## Table of density of states near the Fermi level, distance to the site's neighbours and change in volume per atom for point defects in crystals that contain tellurium

This entry covers 9 point defects in crystals that contain tellurium. Their density of states near the Fermi level, distance to the site's neighbours and change in volume per atom come from LDA calculations run in VASP 6.6.1.

| crystal | crystal structure | defect | DOS within 0.4 eV of the Fermi level (states/eV per atom) | mean distance to neighbours (Å) | change in volume (%) |
|---|---|---|---|---|---|
| TaMoTeSe3 | P3m1 | P-doped, cell of 24 atoms | 0.5 | 2.41 | −0.492 |
| WMoTe4 | P2_1/m | 12.5% Sb | 0.3 | 2.73 | −2.648 |
| ZnHgTeSe | R3m | 14.3% Au | 0.1 | 2.62 | −1.583 |
| LiInTeO | Pmm2 | Ga-doped, cell of 32 atoms | 0.2 | 1.87 | −1.363 |
| PdTeSe | P3m1 | Cl-doped, cell of 27 atoms | 0.4 | 2.59 | 0.446 |
| MnTe2 | Pa-3 | As-doped, cell of 24 atoms | 1.0 | 2.48 | −0.993 |
| Li5ScTeN2 | P4/mmm | Co-doped, cell of 36 atoms | 0.2 | 1.86 | −1.340 |
| Zr6NiTe2 | P-62m | 8.33% Hf | 0.7 | 2.54 | −0.319 |
| Hg2TeS | R3m | Li-doped, cell of 28 atoms | 0.1 | 2.57 | −2.027 |

The change in volume per atom mostly rises along with the density of states near the Fermi level. As-doped MnTe2 does not fit this tendency. Its density of states near the Fermi level is higher than that of Cl-doped PdTeSe (1.0 states/eV per atom against 0.4 states/eV per atom), yet its change in volume per atom is smaller (−0.993 % against 0.446 %).